Using the unnamed code with HISS, we calculated the degree of spin polarisation near the Fermi level and maximum atomic spin moment of 7 crystals that contain cobalt, and the results are collected in the table.

```
crystal	structure	degree of spin polarisation (%)	max. spin moment of an atom (μB)
FeCo	CsCl type	95.60	3.416
CoNi	CsCl type	66.65	2.130
CoNi3	Cu3Au type	48.90	2.223
CoCu	CsCl type	33.73	2.474
CoPt7	Fm-3m	32.58	2.549
CoNiPd4Sn2	Pmmm	4.94	1.925
MnAlCo2	Heusler	1.20	4.144
```

At 4.144 μB, the maximum atomic spin moment of MnAlCo2 is the largest listed. CoNiPd4Sn2 sits at the other end with 1.925 μB. Between maximum atomic spin moment and degree of spin polarisation near the Fermi level, the table shows no evident link.